Calculated minimum direct gap, effective hole mass and effective electron mass of crystals of space group P1

The minimum direct gap, effective hole mass and effective electron mass of 10 crystals of space group P1 in this table come from PBEsol calculations in VASP 6.6.1.

```
crystal         minimum direct gap (eV)  hole mass (mₑ)  electron mass (mₑ)
Mg3ZnSi2Ge2N8                      3.30           1.509                 0.3
Ga2TeSe2                           1.07           0.265                 0.1
Cu4SiGeS6                          0.49           0.366                 0.2
ZnBe2Cd3S6                         1.92           0.428                 0.2
Na6AsPSe4S4                        0.98           0.829                 0.5
HfTi7O16                           2.41           1.535                 1.6
Mg3ZnSi2Ge2O12                     3.16           2.388                 0.4
ScAl3B2N6                          2.57           0.767                 0.7
Al2Ga3InAs4P2                      1.00           0.163                 0.1
GeSeS                              1.86           0.491                 0.7
```

With almost equal effective hole mass (1.509 mₑ and 1.535 mₑ), Mg3ZnSi2Ge2N8 and HfTi7O16 still differ in effective electron mass, at 0.3 mₑ and 1.6 mₑ. Crystals with a larger effective hole mass mostly have a larger effective electron mass as well.

The trend fails for Mg3ZnSi2Ge2N8 against GeSeS. Effective hole mass: 1.509 mₑ and 0.491 mₑ. Effective electron mass: 0.3 mₑ and 0.7 mₑ. So Mg3ZnSi2Ge2N8 has the larger effective hole mass, yet its effective electron mass is smaller. A further exception: Mg3ZnSi2Ge2O12 has a larger effective hole mass than ScAl3B2N6, 2.388 mₑ against 0.767 mₑ, but its effective electron mass is smaller, 0.4 mₑ against 0.7 mₑ.